# Formation energies of crystals that contain aluminium

The following table contains calculated values of formation energies for 11 crystals that contain aluminium. The calculations were carried out in VASP with PBE. Unlike the other values, the mean atomic mass is not a calculated result. It is taken from the formula.

```
crystal         structure  formation energy (eV/atom)  mean atomic mass (u)
ScAlO3                 Cc                       −3.20                    24
Sc7AlN8              C2/m                       −1.78                    28
Ti6AlN7              C2/m                       −1.63                    29
AlGaCdS4              I-4                       −0.83                    48
Sc2AlGaIn2N6         Pmm2                       −0.63                    42
AlGa3P4             P-43m                       −0.47                    45
Y3Al4Ga4Fe3          Immm                       −0.45                    59
AlGa2In3As6          P31m                       −0.28                    80
Sc2Ta2AlGa3Si4         C2                       −0.27                    67
TmAl6Fe2Ge3        P6/mmm                       −0.21                    55
Al4In2Sb4AsP         P3m1                       −0.18                    78
```

- The lowest formation energy in this set, −3.20 eV/atom, belongs to ScAlO3, and the highest formation energy, −0.18 eV/atom, belongs to Al4In2Sb4AsP.
- When the crystals are compared in pairs, the one with the higher formation energy usually also has the higher mean atomic mass.
- Not all crystals follow the trend, as TmAl6Fe2Ge3 and AlGa2In3As6 show. The formation energy is higher for TmAl6Fe2Ge3 (−0.21 eV/atom versus −0.28 eV/atom), but the mean atomic mass of TmAl6Fe2Ge3, 55 u, is lower than that of AlGa2In3As6, 80 u.
- When the mean formation energy is taken separately, −0.49 eV/atom is obtained for the 6 crystals that contain gallium and −1.40 eV/atom for the others.